Computed net spin moments per atom for crystals of three elements

The table below lists net spin moments per atom for 15 crystals of three elements, calculated with LDA in FLEUR. All calculations use structures relaxed previously with PBEsol. Note on the mass column: it is determined by the formula and involves no calculation.

| crystal | net moment per atom (μB) | mean atomic mass (u) |
|---|---|---|
| TaAlCo2 (P4/mmm) | 0.0 | 81 |
| VPtSi (half-Heusler) | 0.3 | 91 |
| TaAl2Co (Fmmm) | 0.0 | 73 |
| CrCoSn2 (P2/m) | 0.5 | 87 |
| MnCoSn2 (P2/m) | 0.6 | 88 |
| MnFeCo (P3m1) | 0.0 | 57 |
| Co2Ni2Rh (Immm) | 1.0 | 68 |
| HfV3O8 (Pmmm) | 0.2 | 38 |
| MgMn4O8 (R-3m) | 0.8 | 29 |
| ErZnPb (half-Heusler) | 0.7 | 147 |
| VFeRu2 (Heusler) | 1.0 | 77 |
| MnZnS2 (R3m) | 1.2 | 46 |
| TiFe3N (Pm-3m) | 0.0 | 46 |
| YAl8Fe4 (I4/mmm) | 0.3 | 41 |
| TiNbCo4 (Pmma) | 0.0 | 63 |

3 of the crystals contain aluminium. Their mean net spin moment per atom is 0.1 μB, compared with 0.5 μB for the rest. Mean atomic mass and net spin moment per atom show no clear relation in this table.